Calculated mean nearest-neighbour distance, effective electron mass, minimum direct gap and ionisation energy of single layers

Below you will find 18 single layers, each with its mean nearest-neighbour distance, effective electron mass, minimum direct gap and ionisation energy. These numbers were calculated, not measured: the method is PBE, and the program is GPAW.

```
crystal    mean nearest-neighbour distance (Å)  electron mass (mₑ)  minimum direct gap (eV)  ionisation energy (eV)
ScCl3                                   2.5027                4.47                    3.935                    8.21
MgSnBr6                                 2.6638                1.10                    2.120                    7.32
LiBiBr4                                 2.8421                0.43                    2.679                    7.05
Zr2SnS6                                 2.5835                0.38                    1.121                    6.66
ZrTiSnS6                                2.4874                0.51                    0.933                    6.46
Hf2SnSeS5                               2.5626                0.46                    1.265                    6.30
ZrHfTiS6                                2.4814                0.55                    1.121                    6.26
GaAgBr4                                 2.6136                0.68                    1.443                    6.17
ZrTiPtS6                                2.4473                1.41                    1.198                    6.16
PtSnS4                                  2.4396                0.54                    1.722                    6.14
Hf2SeS3                                 2.5754                0.41                    1.016                    6.05
SnI2                                    3.2214                0.27                    2.432                    6.00
GeSnI4                                  3.0780                0.26                    2.352                    5.82
WSe2                                    2.5476                0.34                    1.556                    5.10
InBr                                    3.0230                0.29                    2.416                    5.04
InI                                     3.2392                0.24                    2.136                    4.88
ReMoS4                                  2.3955                1.23                    0.631                    4.71
Cd2PI                                   2.6300                0.12                    0.583                    4.26
```

The effective electron mass and the mean nearest-neighbour distance tend to move in opposite directions: where the effective electron mass is larger, the mean nearest-neighbour distance is mostly smaller. MgSnBr6 and WSe2 go against this. With 1.10 mₑ, MgSnBr6 has the larger effective electron mass (for WSe2 it is 0.34 mₑ), but the mean nearest-neighbour distance of MgSnBr6, 2.6638 Å, is larger than that of WSe2, 2.5476 Å. The effective electron mass runs from 0.12 mₑ for Cd2PI up to 4.47 mₑ for ScCl3.